Surface energy and mean nearest-neighbour distance for films that contain selenium: calculated values

We computed surface energy and mean nearest-neighbour distance with Stillinger-Weber in LAMMPS for 16 films that contain selenium, and the table gives the results.

| crystal | crystal structure | film | surface energy (J/m²) | mean nearest-neighbour distance (Å) |
|---|---|---|---|---|
| Zn4SeS3(010) | Cm | 9.8 Å | 1.1 | 2.3631 |
| Zn6TeSe3S2(100) | C2 | 6.0 Å | 1.0 | 2.4112 |
| ZnCd2SeS2(010) | Imm2 | 6.1 Å | 0.9 | 2.4373 |
| ZnSe(10-10) | wurtzite | 14.0 Å | 0.8 | 2.4543 |
| Zn4CdSe5(100) | I-4m2 | 8.2 Å | 0.9 | 2.4693 |
| Zn2CdSe3(11-20) | P3m1 | 8.2 Å | 0.9 | 2.4773 |
| ZnCdSe2(11-20) | R3m | 8.3 Å | 0.8 | 2.4936 |
| Zn2TeSe(11-20) | R3m | 8.3 Å | 0.8 | 2.5066 |
| Cd5SeS4(11-20) | R3m | 8.5 Å | 0.9 | 2.5343 |
| Cd3SeS2(010) | Imm2 | 18.8 Å | 0.9 | 2.5418 |
| ZnCdTeSe(11-20) | R3m | 10.9 Å | 0.7 | 2.5464 |
| Cd2SeS(11-20) | R3m | 8.4 Å | 0.8 | 2.5489 |
| Cd3Se2S(010) | Cmc2_1 | 11.0 Å | 0.7 | 2.5604 |
| Cd6TeSe2S3(10-10) | P31m | 6.5 Å | 0.8 | 2.5631 |
| CdHg2Se2S(100) | Cmc2_1 | 12.8 Å | 0.5 | 2.5660 |
| CdSe(10-10) | wurtzite | 15.2 Å | 0.7 | 2.6194 |

The largest mean nearest-neighbour distance in the table belongs to CdSe(10-10) (2.6194 Å), the smallest to Zn4SeS3(010) (2.3631 Å). If you compare crystals two at a time, the one with the higher surface energy mostly has the smaller mean nearest-neighbour distance. The tendency does not hold for Cd5SeS4(11-20) compared with ZnSe(10-10). Although the surface energy of Cd5SeS4(11-20) is higher, at 0.9 J/m² against 0.8 J/m², its mean nearest-neighbour distance of 2.5343 Å is larger than the 2.4543 Å of ZnSe(10-10).